## Summary of electron affinity and band gap for films that contain zirconium

Calculations with LAK, carried out in VASP, provide the electron affinity and band gap of the 7 films that contain zirconium listed below. All crystal structures had been relaxed with PBEsol before the present calculations were made.

| crystal | crystal structure | film | electron affinity (eV) | band gap (eV) |
|---|---|---|---|---|
| ZrHfO4(001) | P2_1 | 10.5 Å | 1.5 | 2.546 |
| ZrO2(100) | P4_2/nmc | 9.0 Å | 1.9 | 3.549 |
| Li2ZrF6(10-10) | P-31m | 17.2 Å | 1.9 | 7.495 |
| ZrSiC2(11-20) | R3m | 9.9 Å | 2.8 | 1.017 |
| ZrSiO4(110) | I4_1/amd | 9.4 Å | 3.4 | 4.821 |
| ZrTiO4(010) | P2/c | 15.4 Å | 4.7 | 3.721 |
| ZrHfSe4(100) | I-4m2 | 5.3 Å | 4.8 | 1.281 |

Comparing band gap with electron affinity across the table does not reveal a consistent trend. The band gap ranges from 1.017 eV for ZrSiC2(11-20) to 7.495 eV for Li2ZrF6(10-10).